Minimum direct gap and formation energy of crystals of space group P3m1

Here are 11 crystals of space group P3m1. For each I give the minimum direct gap and formation energy as I calculated them at the optB88-vdW level with VASP 6.6.1.

```
crystal    minimum direct gap (eV)  formation energy (eV/atom)
SiC5                           3.4                       0.381
GeC5                           2.4                       0.794
YScGaN3                        1.9                      -1.366
ZrAsBr                         1.7                      -1.115
Al2InAsP2                      1.4                      -0.500
SrAlSiH                        1.3                      -0.540
ZrSeS                          1.2                      -1.594
BaAlSiH                        1.2                      -0.537
Al2GaAs2P                      1.2                      -0.541
SnSeS                          1.0                      -0.440
GeBi3SbS7                      0.6                      -0.465
```

Minimum direct gap and formation energy don't seem to be connected here in any obvious way. The minimum direct gap ranges from 0.6 eV for GeBi3SbS7 up to 3.4 eV for SiC5. The 3 crystals that contain sulfur have a mean minimum direct gap of 0.9 eV. For the others it is 1.8 eV.